# Computed density of states near the Fermi level and work function for films that contain cobalt

HSE06 calculations performed in the unnamed code provide the density of states near the Fermi level and work function of the 13 films that contain cobalt collected here. The crystal structures used here had previously been relaxed with r2SCAN.

| crystal | crystal structure | film | DOS within 0.2 eV of the Fermi level (states/eV per atom) | work function (eV) |
|---|---|---|---|---|
| ZrCoBC(100) | P4/nmm | 5.0 Å | 0.39 | 4.3 |
| Al5CoRu4(110) | P4/mmm | 4.2 Å | 0.39 | 4.7 |
| CoS(10-10) | NiAs type | 14.3 Å | 0.31 | 5.2 |
| CoPt3(111) | Cu3Au type | 4.4 Å | 0.35 | 5.3 |
| Fe2Co3Ge(10-10) | P-3m1 | 6.9 Å | 0.18 | 4.3 |
| Al4GaCo5(110) | P4/mmm | 8.0 Å | 0.31 | 4.7 |
| Ta8Co(110) | I4/mmm | 13.5 Å | 0.67 | 5.0 |
| Al5Co4Ru(110) | P4/mmm | 8.1 Å | 0.36 | 4.7 |
| Ta5CoMo4(110) | P4/mmm | 9.0 Å | 0.62 | 4.8 |
| Ti2CoNi2Si4(11-20) | P3m1 | 5.8 Å | 0.26 | 4.4 |
| TaAlCo2(110) | Heusler | 4.2 Å | 0.22 | 4.8 |
| HfCo4Ge6(001) | I-42m | 8.5 Å | 0.36 | 5.0 |
| Al4CoIr2(0001) | R-3m | 19.9 Å | 0.42 | 4.5 |

Within this set, the work function gives no useful indication of the density of states near the Fermi level.